## Calculated mean nearest-neighbour distance, density and formation energy of crystals that contain silicon

In the table below are the mean nearest-neighbour distance, density and formation energy of 8 crystals that contain silicon. These values were not taken from elsewhere but calculated by us with PBEsol in VASP 6.6.1. The mean atomic mass depends only on the formula, so it is not an outcome of the calculations.

| crystal | structure | mean nearest-neighbour distance (Å) | density (g/cm³) | formation energy (eV/atom) | mean atomic mass (u) |
|---|---|---|---|---|---|
| Si4GeC3 | Amm2 | 1.954 | 3.7 | 0.18 | 27.6 |
| Si4GeSn | C222_1 | 2.417 | 3.7 | 0.08 | 50.6 |
| Pd3W3SiGe2 | P-6 | 2.458 | 13.1 | -0.06 | 116.0 |
| HfAgSi2 | P4/nmm | 2.680 | 8.8 | -0.38 | 85.6 |
| FeCo2Si | Heusler | 2.401 | 7.9 | -0.40 | 50.4 |
| Hf2TiNiSi8 | Pm | 2.439 | 6.4 | -0.49 | 57.4 |
| HfNi6Si3Ge3 | P-6m2 | 2.399 | 8.5 | -0.51 | 64.1 |
| Pd4Pt2Si3 | Amm2 | 2.442 | 11.8 | -0.77 | 100.0 |

The largest mean nearest-neighbour distance in the table belongs to HfAgSi2 (2.680 Å), and the smallest to Si4GeC3 (1.954 Å). The table suggests that a higher mean atomic mass goes, more often than not, with a larger mean nearest-neighbour distance. Against this trend, HfNi6Si3Ge3 combines a higher mean atomic mass than Si4GeSn (64.1 u versus 50.6 u) with a mean nearest-neighbour distance that is smaller (2.399 Å versus 2.417 Å). These results leave open whether every one of the crystals can be produced, since some of them exist only as calculated structures.